Here are 14 crystals of two elements, each with its Young's modulus and volume per atom. The numbers come from calculations with PW91, run in SIESTA 5.4.2. With PW91, crystals usually come out slightly too large. Their densities are then slightly too low.

```json
[
  {"crystal": "SrCl2", "structure": "fluorite", "Young's modulus (GPa)": 37.1, "volume per atom (Å³)": 29.122},
  {"crystal": "Li2In", "structure": "Cmcm", "Young's modulus (GPa)": 47.1, "volume per atom (Å³)": 18.928},
  {"crystal": "LiMg", "structure": "CsCl type", "Young's modulus (GPa)": 48.9, "volume per atom (Å³)": 20.268},
  {"crystal": "SiSn", "structure": "P3m1", "Young's modulus (GPa)": 91.7, "volume per atom (Å³)": 28.300},
  {"crystal": "MgAu", "structure": "CsCl type", "Young's modulus (GPa)": 109.0, "volume per atom (Å³)": 17.830},
  {"crystal": "LaP", "structure": "rock salt", "Young's modulus (GPa)": 111.8, "volume per atom (Å³)": 27.900},
  {"crystal": "HfO2", "structure": "I4_1/amd", "Young's modulus (GPa)": 117.7, "volume per atom (Å³)": 14.257},
  {"crystal": "LaGa2", "structure": "P6/mmm", "Young's modulus (GPa)": 122.8, "volume per atom (Å³)": 24.271},
  {"crystal": "ZrSi", "structure": "rock salt", "Young's modulus (GPa)": 125.0, "volume per atom (Å³)": 19.758},
  {"crystal": "LaN", "structure": "rock salt", "Young's modulus (GPa)": 179.4, "volume per atom (Å³)": 18.880},
  {"crystal": "RuSi", "structure": "P2_13", "Young's modulus (GPa)": 265.2, "volume per atom (Å³)": 13.462},
  {"crystal": "MgO", "structure": "rock salt", "Young's modulus (GPa)": 278.6, "volume per atom (Å³)": 9.788},
  {"crystal": "NbC", "structure": "rock salt", "Young's modulus (GPa)": 509.3, "volume per atom (Å³)": 11.332},
  {"crystal": "WN", "structure": "NiAs type", "Young's modulus (GPa)": 573.0, "volume per atom (Å³)": 10.292}
]
```

Of all the crystals here, WN has the highest Young's modulus, at 573.0 GPa. SrCl2 has the lowest, at 37.1 GPa. There is a clear tendency here. The volume per atom is usually smaller when the Young's modulus is higher. LaP and Li2In go against this tendency. LaP has the higher Young's modulus, 111.8 GPa against 47.1 GPa. Yet its volume per atom is larger, 27.900 Å³ against 18.928 Å³.